# Worked example: minimum direct gap and ionisation energy of films with (110) faces

The minimum direct gap and ionisation energy of 8 films with (110) faces were calculated with LDA. The program was VASP 6.6.1. The results are in the table. The atomic positions and cells had already been relaxed with r2SCAN.

```
crystal       crystal structure              film  minimum direct gap (eV)  ionisation energy (eV)
SrF2(110)              fluorite            16.3 Å                    5.631                   6.784
Cs3AlF6(110)              Fm-3m            13.0 Å                    4.990                   6.722
ThSiO4(110)            I4_1/amd            12.6 Å                    4.182                   7.330
TaAlO4(110)              I4_1md             6.9 Å                    3.263                   8.231
MgZnO2(110)              P4/mmm            17.0 Å                    2.729                   4.856
BAs(110)            zinc blende             8.4 Å                    1.183                   5.439
SiGe(110)           zinc blende  11.7 Å, H-capped                    0.890                   4.561
Li2VO2F(110)               C2/m             7.9 Å                    0.451                   3.501
```

TaAlO4(110) has the highest ionisation energy in the table, 8.231 eV. The lowest ionisation energy belongs to Li2VO2F(110), with 3.501 eV. Sort the crystals by minimum direct gap. The ionisation energy then mostly grows as well. So a larger minimum direct gap tends to mean a higher ionisation energy. The trend fails for SrF2(110) and TaAlO4(110). Their minimum direct gap values are 5.631 eV and 3.263 eV. Their ionisation energy values are 6.784 eV and 8.231 eV. The ionisation energy of SrF2(110) is lower, although its minimum direct gap is larger.